Longitudinal speed of sound and volume per atom of crystals that contain niobium

Using PET-OMat-S in UPET, we computed the longitudinal speed of sound and volume per atom of 19 crystals that contain niobium. The table summarizes what came out.

```
crystal             longitudinal speed of sound (km/s)  volume per atom (Å³)
NbVTe5 (Amm2)                                     3.26                 35.00
TaNbW2 (C2/m)                                     4.55                 17.11
ZrNbZn2 (Amm2)                                    4.66                 17.72
TaNb2W5 (I4/mmm)                                  4.76                 16.85
TaNbRe2 (C2/m)                                    5.04                 16.46
TaNbMo2 (C2/m)                                    5.08                 16.92
TaNbMo2 (Imm2)                                    5.23                 16.92
ZrHfNbNiSi4 (P1)                                  5.63                 15.74
Ta5NbB4 (P4/m)                                    5.94                 12.75
NbRu3 (Cu3Au type)                                6.03                 14.84
TaNb2VN4 (R3m)                                    6.23                 10.56
TiNbCo4 (Pmma)                                    6.32                 12.44
NbV5CoRh (Pmm2)                                   6.49                 13.79
HfNb2C3 (Immm)                                    7.23                 11.76
TaNbVN3 (P3)                                      7.30                 10.98
TiTa2Nb3C6 (Pm)                                   7.41                 11.17
Nb3AlC2N2 (Cm)                                    7.61                 11.04
NbVCN (P3m1)                                      8.12                 10.21
Ti2NbMoC4 (R3m)                                   8.80                 10.56
```

- Sorting by longitudinal speed of sound and by volume per atom gives broadly opposite orders, since crystals with a higher longitudinal speed of sound tend to have a smaller volume per atom.
- A counterexample: TiTa2Nb3C6 (longitudinal speed of sound 7.41 km/s, volume per atom 11.17 Å³) and TaNb2VN4 (longitudinal speed of sound 6.23 km/s, volume per atom 10.56 Å³). The longitudinal speed of sound of TiTa2Nb3C6 is higher, yet its volume per atom is larger.
- Of the crystals listed, NbVTe5 has the largest volume per atom (35.00 Å³) and NbVCN has the smallest volume per atom (10.21 Å³).